Results for crystals that contain manganese: net spin moments per atom

For 20 crystals that contain manganese, the net spin moments per atom given here were obtained from calculations with SCAN, performed in VASP 6.6.1. The atomic positions and cell shapes were taken from earlier relaxations carried out with PBEsol. The mean atomic mass requires no calculation of the crystal, since it is fixed by the chemical formula.

\begin{tabular}{lrrr}
\hline
crystal & structure & net moment per atom (μB) & mean atomic mass (u) \\
\hline
MnCoO3 & R-3 & 0.0 & 32 \\
NbMnO4 & Cmmm & 0.7 & 35 \\
MnO & R-3m & 0.0 & 35 \\
Y2Mn2O7 & Fd-3m & 0.5 & 36 \\
SrCaZrMnO6 & Pmmm & 0.3 & 37 \\
MnCoP4 & P2/m & 0.2 & 40 \\
MnAlGe & P4/nmm & 0.7 & 52 \\
Ta2Mn2O7 & Fd-3m & 0.9 & 53 \\
MnFeCo & Cmmm & 1.9 & 57 \\
MnCo2 & Fmmm & 2.2 & 58 \\
Mn3Fe3Ge2 & P-6m2 & 1.7 & 60 \\
BaMn2P2 & I4/mmm & 0.7 & 62 \\
MnSe2 & Pa-3 & 1.0 & 71 \\
KMnAuS2 & I-4m2 & 1.0 & 71 \\
MnFeCo3Pd3 & P4mm & 1.6 & 76 \\
MnCuSb & I-4m2 & 0.0 & 80 \\
MnPdSb & I-4m2 & 0.0 & 94 \\
Mn3WSb4 & P2/m & 1.2 & 104 \\
MnPtSb & half-Heusler & 1.4 & 124 \\
SrMnBi2 & P4/nmm & 0.0 & 140 \\
\hline
\end{tabular}

In the present set, the net spin moment per atom offers no clear indication of the mean atomic mass.